The table below lists the distance to the site's neighbours and substitution energy of 18 zinc-doped crystals, all calculated with PBE in Quantum ESPRESSO.

| crystal | crystal structure | defect | mean distance to neighbours (Å) | substitution energy (eV) |
|---|---|---|---|---|
| In | bcc | Zn-doped, cell of 32 atoms | 3.1073 | 0.2 |
| Al4RuMo | Cmmm | Zn-doped, cell of 36 atoms | 2.8733 | 0.9 |
| Pd | fcc | Zn-doped, cell of 27 atoms | 2.7617 | -1.5 |
| Hg2TeSe | P3m1 | Zn-doped, cell of 36 atoms | 2.6387 | -0.7 |
| AlRh | CsCl type | Zn-doped, cell of 32 atoms | 2.6256 | 0.8 |
| KCu4As2 | R-3m | Zn-doped, cell of 28 atoms | 2.5219 | 0.9 |
| InAs | zinc blende | Zn-doped, cell of 32 atoms | 2.5093 | 0.5 |
| Al2AsP | R3m | Zn-doped, cell of 32 atoms | 2.4596 | 1.2 |
| AlCuRu | half-Heusler | Zn-doped, cell of 24 atoms | 2.4525 | 0.9 |
| InAgS2 | I-42d | Zn-doped, cell of 32 atoms | 2.4182 | -0.3 |
| AlCuS2 | I-42d | Zn-doped, cell of 32 atoms | 2.3848 | 1.3 |
| Li2TaNbO6 | R3 | Zn-doped, cell of 40 atoms | 2.1970 | 3.1 |
| GaIn3N4 | P-43m | Zn-doped, cell of 32 atoms | 2.0762 | 2.1 |
| AlGaIn2N4 | I-4 | Zn-doped, cell of 32 atoms | 2.0475 | 2.4 |
| Al3InN4 | P3m1 | Zn-doped, cell of 32 atoms | 2.0164 | 0.3 |
| CdAl2O4 | spinel | Zn-doped, cell of 56 atoms | 2.0007 | -1.2 |
| AlGaPN | R3m | Zn-doped, cell of 28 atoms | 1.9977 | 1.5 |
| CdSiO3 | R32 | Zn-doped, cell of 40 atoms | 1.9136 | -1.2 |

In this table, substitution energy and distance to the site's neighbours show no clear relation.

All defects here carry no charge. Their energies assume that atoms are exchanged with the pure elements.